Computed band gaps for crystals with the fluorite structure that contain oxygen

I calculated the band gaps of 9 crystals with the fluorite structure that contain oxygen with PBE in CP2K, and the table below lists the results. Before these runs, the structures were relaxed with PBEsol. I took the mean atomic mass from the formula, not from the calculations.

```
crystal  band gap (eV)  mean atomic mass (u)
CeO2             2.005                  57.4
RhO2             0.000                  45.0
ZrO2             3.397                  41.1
RuO2             0.638                  44.4
IrO2             0.000                  74.7
HfO2             4.047                  70.2
MoO2             0.401                  42.6
NbO2             0.000                  41.6
CrO2             0.514                  28.0
```

Sorting by the band gap does not bring the mean atomic mass into any recognisable order.